## Crystals that contain lanthanum: calculated density and minimum optical phonon frequency

The table lists the density and minimum optical phonon frequency of 15 crystals that contain lanthanum, calculated at the SevenNet-l3i5 level with SevenNet.

\begin{tabular}{lrr}
\hline
crystal & density (g/cm³) & min. optical phonon at Γ (cm⁻¹) \\
\hline
LaFe2RuO6 (R3) & 6.13 & 100 \\
LaZn2Al2 (P-3m1) & 4.77 & 74 \\
La2SnPbO6 (R-3) & 7.00 & 69 \\
La3LuO6 (Cm) & 7.14 & 65 \\
La2SiGeO7 (Cm) & 4.75 & 59 \\
La2NiSiO6 (P-1) & 6.71 & 54 \\
LaSc2BiO6 (P3m1) & 6.35 & 47 \\
LaTi2BiO6 (R32) & 7.22 & -51 \\
CsLaTi2Te6 (P-6m2) & 6.13 & -56 \\
LaYHf2O7 (Imma) & 7.62 & -87 \\
LaAl2BiO6 (R32) & 7.45 & -89 \\
La2ScTiO6 (P4/mmm) & 5.97 & -109 \\
BaLaAgTeO6 (F-43m) & 6.73 & -231 \\
LaMg2TaO6 (P4/mmm) & 5.06 & -315 \\
LaAl2FeO6 (P4/mmm) & 5.53 & -360 \\
\hline
\end{tabular}

A comparison of the minimum optical phonon frequency with the density yields no discernible pattern across this set. The minimum optical phonon frequency ranges from -360 cm⁻¹ for LaAl2FeO6 to 100 cm⁻¹ for LaFe2RuO6. Negative entries in the table of phonon frequencies correspond to imaginary frequencies. Their presence shows that the structure, as given, is unstable.